**Table: minimum optical phonon frequency and density for crystals that contain antimony**

In this table you will find 9 crystals that contain antimony. I computed their minimum optical phonon frequency and density with r2SCAN, running VASP 6.6.1.

<table>
<tr><th>crystal</th><th>structure</th><th>min. optical phonon at Γ (cm⁻¹)</th><th>density (g/cm³)</th></tr>
<tr><td>Sb2TeSeS</td><td>Cc</td><td>29.9</td><td>4.798</td></tr>
<tr><td>GaSb2</td><td>Pa-3</td><td>34.8</td><td>6.541</td></tr>
<tr><td>Al2InSb3</td><td>P3m1</td><td>38.4</td><td>4.715</td></tr>
<tr><td>Al2Ga2Sb3As</td><td>R3m</td><td>40.5</td><td>4.780</td></tr>
<tr><td>Ga2InSbP2</td><td>P3m1</td><td>42.4</td><td>4.882</td></tr>
<tr><td>AlInSbP</td><td>P3m1</td><td>52.7</td><td>4.447</td></tr>
<tr><td>Al2BSb3</td><td>I-4m2</td><td>61.9</td><td>4.646</td></tr>
<tr><td>K3Sb</td><td>Fm-3m</td><td>62.4</td><td>2.623</td></tr>
<tr><td>LuNiSb</td><td>half-Heusler</td><td>161.7</td><td>9.749</td></tr>
</table>

A plot of density against minimum optical phonon frequency for these crystals would show no clear trend. I find the highest density for LuNiSb, at 9.749 g/cm³, and the lowest for K3Sb, at 2.623 g/cm³.